The table that follows reports the density and effective electron mass of 12 crystals of three elements, each calculated with PBEsol in VASP 6.6.1.

```
crystal            density (g/cm³)  electron mass (mₑ)
Hf2CO6 (C222)                 4.91               0.589
Li2Si2O5 (Ccc2)               2.43               0.551
MgZn2Se3 (I-4m2)              4.59               0.122
Ge2SnN4 (R3m)                 6.86               0.148
Al2Ga3As5 (Imm2)              4.64               0.062
CaZn2P2 (P-3m1)               4.17               0.322
Ca4OF6 (P4_2/nmc)             3.07               0.567
Al7SbAs6 (I-4m2)              3.79               0.339
Al7GaP8 (Pm)                  2.57               0.327
Ba2Bi2O5 (P2_1/c)             7.76               0.599
Na8SeO3 (Pm-3m)               2.54               0.281
HgPb2S3 (P3m1)                6.40               0.121
```

Within this table, the effective electron mass and the density show no clear relation to each other. Of all the entries, Ba2Bi2O5 reaches the highest density, 7.76 g/cm³, whereas Li2Si2O5 shows the lowest, 2.43 g/cm³.